### Point defects in crystals that contain selenium: gap between filled and empty levels and defect formation energy

We calculated the gap between filled and empty levels and defect formation energy of 13 point defects in crystals that contain selenium with r2SCAN, using VASP. The results are collected in the table.

```json
[
  {"crystal": "ZnCd5Te3Se3", "crystal structure": "Cm", "defect": "Se-on-Te antisite (next to 3 Cd and 1 Zn), cell of 36 atoms", "gap between filled and empty levels (eV)": 0.868, "defect formation energy (eV)": -0.5},
  {"crystal": "ZrHfSe4", "crystal structure": "–", "defect": "Hf-on-Zr antisite, sheet, cell of 24 atoms", "gap between filled and empty levels (eV)": 0.970, "defect formation energy (eV)": 0.0},
  {"crystal": "Cd3Hg3Se5S", "crystal structure": "P3m1", "defect": "S-on-Se antisite (site 1 of 5), cell of 36 atoms", "gap between filled and empty levels (eV)": 0.055, "defect formation energy (eV)": 0.0},
  {"crystal": "MgSn2Pb2Se5", "crystal structure": "Imm2", "defect": "Sn vacancy (site 2 of 2), cell of 29 atoms", "gap between filled and empty levels (eV)": 0.029, "defect formation energy (eV)": 0.7},
  {"crystal": "InAgSe2", "crystal structure": "I-42d", "defect": "In-on-Ag antisite, cell of 32 atoms", "gap between filled and empty levels (eV)": 0.000, "defect formation energy (eV)": 0.9},
  {"crystal": "Ge6TeSe5", "crystal structure": "Cm", "defect": "He interstitial, cell of 37 atoms", "gap between filled and empty levels (eV)": 0.561, "defect formation energy (eV)": 1.0},
  {"crystal": "GeSnTeSe", "crystal structure": "R3m", "defect": "Te-on-Sn antisite, cell of 28 atoms", "gap between filled and empty levels (eV)": 0.000, "defect formation energy (eV)": 1.8},
  {"crystal": "Cd3HgTe2SeS", "crystal structure": "Cm", "defect": "Hg vacancy, cell of 31 atoms", "gap between filled and empty levels (eV)": 0.000, "defect formation energy (eV)": 2.2},
  {"crystal": "Pb5Se2S3", "crystal structure": "R-3m", "defect": "S vacancy (site 1 of 2), cell of 29 atoms", "gap between filled and empty levels (eV)": 0.435, "defect formation energy (eV)": 2.4},
  {"crystal": "MgSe2O5", "crystal structure": "Pbcn", "defect": "O vacancy (site 2 of 3), cell of 31 atoms", "gap between filled and empty levels (eV)": 1.994, "defect formation energy (eV)": 2.7},
  {"crystal": "Zn3Ga2Se6", "crystal structure": "R3", "defect": "Zn vacancy, cell of 43 atoms", "gap between filled and empty levels (eV)": 0.965, "defect formation energy (eV)": 3.0},
  {"crystal": "ZnCd3Te2Se2", "crystal structure": "P3m1", "defect": "Cd-on-Se antisite (next to 1 Cd and 3 Zn), cell of 32 atoms", "gap between filled and empty levels (eV)": 0.025, "defect formation energy (eV)": 3.5},
  {"crystal": "Zn2SeS", "crystal structure": "P-4m2", "defect": "S vacancy, cell of 31 atoms", "gap between filled and empty levels (eV)": 2.317, "defect formation energy (eV)": 4.1}
]
```

We found no clear connection between the defect formation energy and the gap between filled and empty levels of these crystals. The highest defect formation energy in the table was found for the S vacancy in Zn2SeS, at 4.1 eV. The lowest defect formation energy was that of the Se-on-Te antisite in ZnCd5Te3Se3, at -0.5 eV. The energies listed are for neutral defects, taking the pure elements as the source and sink of atoms.